**Calculated mean nearest-neighbour distance and formation energy for crystals of two elements**

The table lists the mean nearest-neighbour distance and formation energy of 14 crystals of two elements, calculated with SevenNet-l3i5 in SevenNet 0.13.0. The mean atomic mass does not come from the calculations. It follows from the formula.

```
crystal    structure  mean atomic mass (u)  mean nearest-neighbour distance (Å)  formation energy (eV/atom)
NaGe           Fd-3m                  47.8                                3.084                      −0.023
LaAl3       P6_3/mmc                  55.0                                2.896                      −0.475
CdPd          P4/mmm                 109.4                                2.864                      −0.409
Ti3Al         I4/mmm                  42.6                                2.820                      −0.278
Fe3Sb     Cu3Au type                  72.3                                2.682                       0.088
Al2Mo           Cmmm                  50.0                                2.643                      −0.217
Ni3Sb       P6_3/mmc                  74.5                                2.593                      −0.165
FeCo7          P-6m2                  58.5                                2.455                      −0.020
Si7Ge9          P3m1                  53.1                                2.419                       0.024
Si5C          Cmc2_1                  25.4                                2.073                       0.257
SiC        NiAs type                  20.0                                2.045                       0.608
GaN      zinc blende                  41.9                                1.970                      −0.506
KO3           I4/mcm                  21.8                                1.756                      −0.647
BeO         P4_2/mnm                  12.5                                1.627                      −2.745
```

NaGe has the largest mean nearest-neighbour distance in the table, 3.084 Å, and BeO the smallest, 1.627 Å. Crystals with a higher mean atomic mass mostly have a larger mean nearest-neighbour distance as well. Ni3Sb and NaGe go against this tendency: Ni3Sb has the higher mean atomic mass (74.5 u against 47.8 u), yet its mean nearest-neighbour distance is smaller (2.593 Å against 3.084 Å). Nearly equal mean atomic masses, 42.6 u for Ti3Al and 41.9 u for GaN, come with mean nearest-neighbour distances that differ clearly, 2.820 Å and 1.970 Å.